Point defects in crystals that contain sulfur: change in volume per atom and distance to the site's neighbours

This table collects calculated change in volume per atom and distance to the site's neighbours for 10 point defects in crystals that contain sulfur, obtained with CHGNet 0.3.0 as implemented in the chgnet package.

```json
[
  {"crystal": "In2CS", "crystal structure": "P3m1", "defect": "12.5% Sn, +1% biaxial strain in the (0001) plane", "change in volume (%)": -0.4, "mean distance to neighbours (Å)": 2.16},
  {"crystal": "AlGaS3", "crystal structure": "C2/m", "defect": "25% Ge", "change in volume (%)": 0.5, "mean distance to neighbours (Å)": 2.35},
  {"crystal": "Zn3CdSeS3", "crystal structure": "Pm", "defect": "As-doped, +1% biaxial strain in the (001) plane, cell of 32 atoms", "change in volume (%)": -0.2, "mean distance to neighbours (Å)": 2.40},
  {"crystal": "Cd4SeS3", "crystal structure": "P3m1", "defect": "25% P", "change in volume (%)": -0.5, "mean distance to neighbours (Å)": 2.52},
  {"crystal": "Cd6SeS5", "crystal structure": "P3m1", "defect": "6.67% As", "change in volume (%)": 1.0, "mean distance to neighbours (Å)": 2.65},
  {"crystal": "CdHg2S3", "crystal structure": "P3m1", "defect": "Sb-doped, cell of 24 atoms", "change in volume (%)": 1.1, "mean distance to neighbours (Å)": 2.68},
  {"crystal": "In2S3", "crystal structure": "R-3c", "defect": "25% Y", "change in volume (%)": 2.6, "mean distance to neighbours (Å)": 2.75},
  {"crystal": "AlGaCu2S4", "crystal structure": "I-42m", "defect": "Br-doped, cell of 32 atoms", "change in volume (%)": 2.5, "mean distance to neighbours (Å)": 2.84},
  {"crystal": "ZnAg2SnS4", "crystal structure": "Pmn2_1", "defect": "Br-doped, cell of 32 atoms", "change in volume (%)": 2.2, "mean distance to neighbours (Å)": 2.93},
  {"crystal": "Sn4Te2SeS5", "crystal structure": "Cm", "defect": "16.7% I", "change in volume (%)": 1.4, "mean distance to neighbours (Å)": 3.32}
]
```

The change in volume per atom ranges from −0.5 % for Cd4SeS3 with 25% P to 2.6 % for In2S3 with 25% Y. There is a tendency for the change in volume per atom to be larger where the distance to the site's neighbours is larger. This does not hold for Sn4Te2SeS5 with 16.7% I and In2S3 with 25% Y. The distance to the site's neighbours of Sn4Te2SeS5 with 16.7% I is larger (3.32 Å against 2.75 Å), while its change in volume per atom is smaller (1.4 % against 2.6 %). An exception of the same kind is Cd4SeS3 with 25% P compared with AlGaS3 with 25% Ge. Here Cd4SeS3 with 25% P has the larger distance to the site's neighbours (2.52 Å against 2.35 Å for AlGaS3 with 25% Ge), and its change in volume per atom is nevertheless smaller (−0.5 % against 0.5 %). Taking only the 4 crystals that contain cadmium, the mean change in volume per atom comes to 0.4 %. The remaining crystals give 1.5 %.